Computed band gaps for crystals that contain oxygen

The table lists the band gaps of 16 crystals that contain oxygen, calculated with PBE in Quantum ESPRESSO 7.5. Before these calculations, the crystal structures were relaxed with PBEsol. The mean atomic mass came from the formula, not from the calculations.

| crystal | band gap (eV) | mean atomic mass (u) |
|---|---|---|
| Sb2O5 (Cmmm) | 0.0 | 46.2 |
| ReW2O9 (P-3m1) | 0.0 | 58.2 |
| HfTaO4 (P2_1/c) | 0.0 | 70.6 |
| VO2 (P4_2/mnm) | 0.0 | 27.6 |
| NbSbO4 (Cmmm) | 0.4 | 46.4 |
| SrBi2O6 (P-31m) | 1.4 | 66.8 |
| Zn3AlInO6 (R3m) | 1.4 | 39.4 |
| La8SeS7O4 (Pm) | 2.0 | 73.9 |
| KHf2BiO6 (P4/mmm) | 2.2 | 70.1 |
| HfPbO3 (P4mm) | 2.3 | 86.7 |
| Li2TiSiO5 (P4/nmm) | 3.4 | 18.9 |
| ZrHf2TiO8 (P-42m) | 3.5 | 52.0 |
| LaYAl2O6 (P-3m1) | 3.6 | 37.8 |
| Sr2ZrHfO6 (Fm-3m) | 3.6 | 54.1 |
| ZrHfO4 (Pmmn) | 4.3 | 55.6 |
| AlBO3 (R-3c) | 5.9 | 17.2 |

Averaged over the 3 crystals that contain zirconium, the band gap was 3.8 eV, compared with 1.7 eV for the others. Across the table, the band gap gave no clear indication of the mean atomic mass. With PBE, calculated band gaps tend to come out smaller than measured values. Calculations of this kind do not tell whether every crystal here can be made. Some of them exist only on paper.